The table below lists the net spin moment per atom, mean nearest-neighbour distance and density of 12 crystals that contain cobalt, which I calculated with PBEsol in Quantum ESPRESSO. The column with the mean atomic mass is determined by the formula of each crystal rather than by the calculations.

| crystal | structure | net moment per atom (μB) | mean nearest-neighbour distance (Å) | density (g/cm³) | mean atomic mass (u) |
|---|---|---|---|---|---|
| GaCoRe2 | Heusler | 0.295 | 2.574 | 15.848 | 125.27 |
| CoAu | P4/mmm | 0.880 | 2.681 | 15.337 | 127.95 |
| CoNi2W | Pmmm | 0.000 | 2.432 | 12.902 | 90.04 |
| Fe2CoPt | P-6m2 | 1.850 | 2.497 | 12.298 | 91.43 |
| CoRu3 | Imm2 | 0.170 | 2.561 | 11.950 | 90.54 |
| Fe3Co3Pb2C2 | P-4m2 | 0.216 | 2.076 | 11.513 | 78.28 |
| CoPd | C2/m | 1.114 | 2.503 | 10.775 | 82.68 |
| CoCu | Pmmn | 0.782 | 2.423 | 9.382 | 61.24 |
| GaCoNiCu | F-43m | 0.259 | 2.446 | 9.247 | 62.72 |
| TlCo2Se2 | I4/mmm | 0.355 | 2.506 | 8.510 | 96.04 |
| AlCo | Cm | 0.158 | 2.422 | 6.086 | 42.96 |
| CaCo4O8 | R-3m | 0.153 | 1.907 | 4.607 | 31.06 |

In this set, the mean nearest-neighbour distance is largest for CoAu and smallest for CaCo4O8. As a rule, though with some exceptions, I find a higher mean atomic mass for crystals whose mean nearest-neighbour distance is larger. For CoCu and Fe3Co3Pb2C2, the trend is reversed: CoCu has the larger mean nearest-neighbour distance of the two (2.423 Å and 2.076 Å), but the mean atomic mass of CoCu (61.24 u) is lower than that of Fe3Co3Pb2C2 (78.28 u). A similar mean nearest-neighbour distance does not imply a similar mean atomic mass, as CoNi2W and AlCo show: their mean nearest-neighbour distances are 2.432 Å and 2.422 Å, their mean atomic masses 90.04 u and 42.96 u.